### Films that contain phosphorus: mean nearest-neighbour distance and electron affinity

We calculated the mean nearest-neighbour distance and electron affinity for 10 films that contain phosphorus, using PBEsol in VASP, and collected the results in the table that follows.

\begin{tabular}{lrrrr}
\hline
crystal & crystal structure & film & mean nearest-neighbour distance (Å) & electron affinity (eV) \\
\hline
In2AsP(11-20) & P3m1 & 6.3 Å & 2.55 & 4.28 \\
In3SbP2(11-20) & P3m1 & 6.5 Å & 2.58 & 4.59 \\
In3SbAsP(010) & Imm2 & 4.4 Å & 2.58 & 3.85 \\
AlGa2As2P(010) & Imm2 & 17.8 Å & 2.39 & 4.35 \\
Ga3In2As4P(100) & I-4m2 & 4.1 Å & 2.43 & 3.88 \\
Al2GaInP4(010) & Cm & 5.9 Å & 2.36 & 5.04 \\
Ga5As3P2(110) & – & 10 Å, P at the surface & 2.40 & 4.41 \\
AlGaSbP(11-20) & R3m & 6.1 Å & 2.42 & 5.01 \\
AlGa4P5(11-20) & R3m & 3.8 Å & 2.28 & 3.84 \\
Ga2SbP(110) & – & 8 Å, Sb at the surface & 2.38 & 3.99 \\
\hline
\end{tabular}

Of all the crystals here, the electron affinity is largest for Al2GaInP4(010) (5.04 eV) and smallest for AlGa4P5(11-20) (3.84 eV). As far as this table goes, the mean nearest-neighbour distance and the electron affinity have no clear connection. Ga3In2As4P(100) and AlGaSbP(11-20) have nearly the same mean nearest-neighbour distance, 2.43 Å and 2.42 Å, yet their electron affinities are clearly apart, at 3.88 eV and 5.01 eV. The 4 crystals that contain aluminium have a mean electron affinity of 4.56 eV, while the others average 4.17 eV.